## Minimum direct gap and electron affinity for sheets that contain bismuth

Calculations with r2SCAN+D3(BJ) in GPAW gave the minimum direct gap and electron affinity shown here. The set covers 8 sheets that contain bismuth. Relaxation of the structures preceded these runs and used PBE+D3(BJ).

```
crystal                    form  minimum direct gap (eV)  electron affinity (eV)
Bi3SbTe6           single layer                      1.3                     4.2
CaBiS2F            single layer                      1.0                     4.0
Bi2Te2Se               2 layers                      0.7                     4.5
Bi2Se3                 3 layers                      0.6                     5.1
Bi2TeSe2               3 layers                      0.9                     4.7
Bi2Te3                 3 layers                      0.6                     4.4
BiSbTeSe2  parallel, Se over Te                      0.8                     4.6
BiI3                   3 layers                      2.7                     3.9
```

A larger minimum direct gap usually goes with a smaller electron affinity in this table. Compare Bi2TeSe2 and Bi2Te3. Bi2TeSe2 has the larger minimum direct gap, 0.9 eV against 0.6 eV. Its electron affinity, 4.7 eV, is still larger than the 4.4 eV of Bi2Te3. Top of the range in electron affinity: Bi2Se3, 5.1 eV. Bottom: BiI3, 3.9 eV.